# Table of minimum direct gap and volume per atom for crystals of four elements

We ran PBE+D4 calculations in CP2K 2026.2 for 17 crystals of four elements. The table shows the resulting minimum direct gap and volume per atom. Note on the mass column: these values come from the formulas, not from the calculations.

| crystal | minimum direct gap (eV) | volume per atom (Å³) | mean atomic mass (u) |
|---|---|---|---|
| KLi6BiO6 (R-3m) | 1.453 | 11.024 | 27.55 |
| AlGaCu2O4 (Pc) | 0.228 | 11.491 | 35.97 |
| K2NaBiF6 (P4/mmm) | 3.316 | 19.560 | 42.42 |
| AlGaAg2O4 (Pc) | 0.709 | 13.229 | 47.06 |
| Sr2SeSO2 (Cc) | 1.082 | 21.712 | 53.04 |
| Li2CdSiSe4 (I-4) | 2.448 | 23.908 | 58.78 |
| Ga4As2PN (I-4) | 0.416 | 18.812 | 59.21 |
| SrZnAsF (P4/nmm) | 0.722 | 19.234 | 61.73 |
| Al3GaSb2As2 (Amm2) | 0.541 | 25.910 | 68.00 |
| CuSbSeO (R3m) | 0.955 | 18.877 | 70.07 |
| Ga7InAs7P (Cm) | 0.173 | 23.311 | 72.39 |
| Ga3SbAsP (Cm) | 0.318 | 23.728 | 72.80 |
| GaInSeS (P3m1) | 0.670 | 25.118 | 73.89 |
| BaInIO2 (Cmcm) | 2.217 | 26.060 | 82.21 |
| Al2GaInSb4 (Pm) | 0.226 | 30.495 | 90.69 |
| Cd2HgSeS2 (P3m1) | 0.184 | 26.888 | 94.75 |
| Cd3HgSe2S2 (P3m1) | 0.260 | 27.430 | 94.99 |

The volume per atom ranges from 11.024 Å³ for KLi6BiO6 to 30.495 Å³ for Al2GaInSb4. In this table, mean atomic mass and volume per atom tend to rise together.

Compare CuSbSeO (mean atomic mass 70.07 u, volume per atom 18.877 Å³) with Li2CdSiSe4 (mean atomic mass 58.78 u, volume per atom 23.908 Å³). Here the crystal with the higher mean atomic mass has the smaller volume per atom. The tendency also fails for Ga4As2PN and K2NaBiF6. Ga4As2PN has a higher mean atomic mass than K2NaBiF6 (59.21 u vs. 42.42 u). Its volume per atom, however, is smaller than that of K2NaBiF6 (18.812 Å³ vs. 19.560 Å³). 6 crystals in the table contain oxygen. Their mean volume per atom is 17.066 Å³, compared with 24.036 Å³ for the remaining ones.